The values in the following table, the mean nearest-neighbour distance and band gap of 9 crystals of space group I4/mcm, were obtained from PBE+D3(BJ) calculations in VASP. The column with the mean atomic mass comes from the formula of each crystal, not from the calculations. With PBE+D3(BJ), band gaps generally come out smaller than measured, so these values should be read with that in mind. The calculations treat all candidates alike, but they do not show whether each can be made, and some of these crystals are purely hypothetical.

\begin{tabular}{lrrr}
\hline
crystal & mean atomic mass (u) & mean nearest-neighbour distance (Å) & band gap (eV) \\
\hline
AuPb2 & 203.79 & 3.02 & 0.0 \\
Cd2Au & 140.60 & 2.84 & 0.0 \\
Li2Au & 70.28 & 2.64 & 0.0 \\
CdGeS2 & 62.29 & 2.44 & 0.0 \\
SiO2 & 20.03 & 1.67 & 4.8 \\
InH4NF4 & 20.89 & 1.55 & 4.1 \\
ScH4NF4 & 13.90 & 1.52 & 6.0 \\
GaH4NF4 & 16.38 & 1.46 & 5.2 \\
AlH4NF4 & 12.10 & 1.42 & 6.6 \\
\hline
\end{tabular}

Crystals with a higher mean atomic mass tend to have a smaller band gap. Going down the group in the series AlH4NF4 6.6 eV, GaH4NF4 5.2 eV, InH4NF4 4.1 eV, the band gap decreases steadily.